### Substitution energy and density of states near the Fermi level across point defects in crystals that contain carbon

Listed here are 10 point defects in crystals that contain carbon, each with its substitution energy and density of states near the Fermi level as calculated in VASP at the r2SCAN level.

| crystal | crystal structure | defect | substitution energy (eV) | DOS within 0.4 eV of the Fermi level (states/eV per atom) |
|---|---|---|---|---|
| SnGeSiC | P6_3mc | In-doped, cell of 32 atoms | 1.36 | 0.10 |
| ZrC | rock salt | Ta-doped, cell of 32 atoms | 0.31 | 0.15 |
| W2MoC3 | P-6m2 | P-doped, cell of 24 atoms | 1.02 | 0.15 |
| NbSi3C4 | P3m1 | N-doped, cell of 32 atoms | −2.29 | 0.20 |
| YC2 | I4/mmm | N-doped, cell of 24 atoms | −1.03 | 0.24 |
| ZrTiCN | R3m | B-doped, cell of 28 atoms | 1.08 | 0.28 |
| Ta2NbC3 | P-3m1 | Sn-doped, cell of 24 atoms | 5.81 | 0.32 |
| Zr2AlC | P6_3/mmc | B-doped, cell of 32 atoms | 1.40 | 0.39 |
| TaW2C | R-3m | In-doped, cell of 28 atoms | 0.40 | 0.46 |
| Cr2AlC | P6_3/mmc | Ga-doped, cell of 32 atoms | 0.19 | 0.77 |

Of all the crystals in the table, Ga-doped Cr2AlC has the highest density of states near the Fermi level at 0.77 states/eV per atom, while In-doped SnGeSiC has the lowest at 0.10 states/eV per atom. The density of states near the Fermi level does not follow the substitution energy in any recognisable pattern across this set.

These energies describe neutral defects, where atoms are exchanged with the pure elements.